# Crystals of the WC type that contain tellurium, calculated volume per atom, density of states near the Fermi level, lattice parameter c and density

The table lists 6 crystals of the WC type that contain tellurium with their volume per atom, density of states near the Fermi level, lattice parameter c and density, calculated with PBEsol in the unnamed plane-wave code.

| crystal | volume per atom (Å³) | DOS within 0.2 eV of the Fermi level (states/eV per atom) | c (Å) | density (g/cm³) |
|---|---|---|---|---|
| YTe | 28.3 | 1.32 | 4.0004 | 6.349 |
| LuTe | 26.6 | 0.98 | 3.9369 | 9.450 |
| PtTe | 22.0 | 0.59 | 3.1512 | 12.163 |
| TiTe | 20.4 | 0.30 | 3.6156 | 7.139 |
| ZrTe | 23.3 | 0.14 | 3.8544 | 7.799 |
| HfTe | 22.7 | 0.12 | 3.8496 | 11.208 |

A larger lattice parameter c tends to go with a larger volume per atom, though not in every case. TiTe and PtTe run against this. TiTe has the larger lattice parameter c (3.6156 Å against 3.1512 Å), but its volume per atom, 20.4 Å³, is smaller than the 22.0 Å³ of PtTe. Of all entries, the lattice parameter c is largest for YTe, at 4.0004 Å, and smallest for PtTe, at 3.1512 Å. In the series TiTe 3.6156 Å, ZrTe 3.8544 Å, HfTe 3.8496 Å, one element is replaced by the next one down its group, but the lattice parameter c does not change in one direction throughout.